## Table of Sommerfeld coefficient and maximum lasting d-shell moment for crystals that contain tantalum

For 16 crystals that contain tantalum, we worked out the Sommerfeld coefficient and maximum lasting d-shell moment. The method was PBEsol+DMFT, and the program was w2dynamics. The table shows the values. The structures used here come from an earlier relaxation with r2SCAN. The DMFT results are for the paramagnetic state at 600 K. The mean atomic mass is not a calculated result. It follows from the formula.

```
crystal,Sommerfeld coefficient γ (mJ/(K²·mol of atoms)),mean atomic mass (u),max. lasting moment of a d shell (μB)
Ta3Pd (Pm-3n),1.96,162,0.02
Ta5Mo (Cmmm),2.64,167,0.04
Ta3WMo2 (P4/mmm),1.59,153,0.05
Zr2TiTaN2 (Amm2),1.02,73,0.06
TaAlNi2 (Heusler),1.38,81,0.07
TaNb2MoC2 (P3m1),0.98,81,0.07
Ta2Co (I4/mcm),1.96,140,0.08
TiTa3Si2 (Fmm2),1.58,108,0.08
SrTaNiAs2 (I-4m2),2.15,95,0.08
Ta2V2Si4As3P (I4mm),0.68,69,0.10
ZrTa2NbSi2 (Fmm2),1.59,100,0.10
TaWMoN3 (R3),1.27,84,0.12
Ta3MoC4 (Pmmm),1.02,86,0.13
Ta3MoC4 (Pm-3m),1.07,86,0.18
TaRuN (P4/nmm),1.67,99,0.19
ZrTaVN3 (P-6),0.95,61,0.21
```

The mean atomic mass and the Sommerfeld coefficient tend to rise together. A crystal with a higher mean atomic mass usually has a larger Sommerfeld coefficient too. Ta3WMo2 does not fit the trend when compared with SrTaNiAs2. It has the higher mean atomic mass of the two (153 u and 95 u). However, its Sommerfeld coefficient is smaller (1.59 mJ/(K²·mol of atoms) and 2.15 mJ/(K²·mol of atoms)). Of all the crystals, Ta5Mo has the largest Sommerfeld coefficient (2.64 mJ/(K²·mol of atoms)). Ta2V2Si4As3P has the smallest Sommerfeld coefficient (0.68 mJ/(K²·mol of atoms)).

These results say nothing about whether the crystals can be made. Some of them exist only on paper.